Calculated density of states near the Fermi level, distance to the site's neighbours and change in volume per atom of point defects in crystals that contain titanium

The table below gathers 13 point defects in crystals that contain titanium and gives their density of states near the Fermi level, distance to the site's neighbours and change in volume per atom, all calculated with PBEsol in VASP.

```
crystal     crystal structure                                             defect  DOS within 0.4 eV of the Fermi level (states/eV per atom)  mean distance to neighbours (Å)  change in volume (%)
Sr2TiNbO6              P4/mmm                                            16.7% N                                                       0.04                            2.000                  0.35
TiMoC                    P3m1                                              25% O                                                       0.50                            2.124                 -0.54
Ti3WC4                   R-3m                          B-doped, cell of 32 atoms                                                       0.27                            2.185                  0.52
TiNiSi4                P4/mmm                         Pt-doped, cell of 24 atoms                                                       0.33                            2.458                  2.33
HfTiSi4                  Amm2                                             25% Ga                                                       0.29                            2.670                  2.23
Ti3VSi4                  Pmmm                                           16.7% Mn                                                       0.70                            2.676                 -2.01
ZrTiCu2                    Cm                                             25% Ag                                                       0.97                            2.706                 -0.01
TiSi                     Cmmm                                           12.5% Ge                                                       0.60                            2.754                  1.17
ZrTi3Si3Ge                 Pm  16.7% Sb, +2.4% biaxial strain in the (001) plane                                                       0.53                            2.759                  2.35
ZrHf2TiSi4                 Pm   12.5% Y, +4.5% biaxial strain in the (001) plane                                                       0.36                            2.805                  1.00
Ti5Al10Ru                P4mm                                             10% Hf                                                       0.53                            2.838                  1.06
Ti4Al3Mo                   Cm      25% Nb, −3% biaxial strain in the (100) plane                                                       0.85                            2.922                  0.37
Ti7Nb3Si6               P-62m                         Sc-doped, cell of 32 atoms                                                       0.79                            3.029                  1.04
```

As a rule, crystals with a larger distance to the site's neighbours here also have a higher density of states near the Fermi level, though the pattern is not without exceptions. The comparison between ZrHf2TiSi4 with 12.5% Y and Ti3VSi4 with 16.7% Mn breaks the pattern. The distance to the site's neighbours is 2.805 Å for ZrHf2TiSi4 with 12.5% Y and 2.676 Å for Ti3VSi4 with 16.7% Mn, but the density of states near the Fermi level of ZrHf2TiSi4 with 12.5% Y, 0.36 states/eV per atom, is lower than the 0.70 states/eV per atom found for Ti3VSi4 with 16.7% Mn. Although HfTiSi4 with 25% Ga and Ti3VSi4 with 16.7% Mn share almost the same distance to the site's neighbours, namely 2.670 Å and 2.676 Å, they differ markedly in density of states near the Fermi level, with 0.29 states/eV per atom and 0.70 states/eV per atom.